**Crystals of three elements: density, formation energy and mean nearest-neighbour distance**

The table lists the density, formation energy and mean nearest-neighbour distance of 14 crystals of three elements. The values were calculated with PBE in Quantum ESPRESSO.

| crystal | structure | density (g/cm³) | formation energy (eV/atom) | mean nearest-neighbour distance (Å) |
|---|---|---|---|---|
| Ga3InSb4 | P3m1 | 5.3 | -0.126 | 2.72 |
| CoCuAg | P3m1 | 9.3 | 0.291 | 2.58 |
| FeAgPd6 | P4/mmm | 10.9 | -0.076 | 2.74 |
| CdCuO2 | P4/mmm | 7.2 | -0.665 | 2.08 |
| NaLiO | P6_3/mmc | 2.3 | -1.456 | 2.14 |
| Cd3Br4F2 | I4/mmm | 4.1 | -1.266 | 2.45 |
| Ge4TeSe3 | R3m | 5.4 | -0.179 | 2.69 |
| HfNbN2 | P-6m2 | 11.1 | -1.386 | 2.23 |
| Hg2Os2O7 | Fd-3m | 10.7 | -0.741 | 2.03 |
| ScAsO4 | I4_1/amd | 4.2 | -2.170 | 1.80 |
| Pb4SeS3 | R-3m | 7.5 | -0.559 | 3.02 |
| Fe2CoPt | Pmm2 | 11.9 | -0.123 | 2.48 |
| Na2MoO4 | spinel | 3.5 | -2.085 | 1.97 |
| NbPO5 | P4/nmm | 3.8 | -2.450 | 1.60 |

The lowest formation energy is found for NbPO5, with -2.450 eV/atom. The highest is found for CoCuAg, with 0.291 eV/atom. The table shows a tendency. The larger the mean nearest-neighbour distance, the higher the formation energy, in most cases. Pb4SeS3 goes against this tendency when set beside CoCuAg. Its mean nearest-neighbour distance is larger (3.02 Å against 2.58 Å). Its formation energy is lower (-0.559 eV/atom against 0.291 eV/atom). NaLiO and Hg2Os2O7 likewise depart from the pattern. Although NaLiO has a larger mean nearest-neighbour distance (2.14 Å versus 2.03 Å), its formation energy is lower (-1.456 eV/atom versus -0.741 eV/atom). The 6 crystals that contain oxygen have a mean formation energy of -1.595 eV/atom. The others have a mean of -0.428 eV/atom. With a mean nearest-neighbour distance of 2.45 Å, Cd3Br4F2 is close to Fe2CoPt at 2.48 Å. Yet the formation energy of Cd3Br4F2 is -1.266 eV/atom, against -0.123 eV/atom for Fe2CoPt.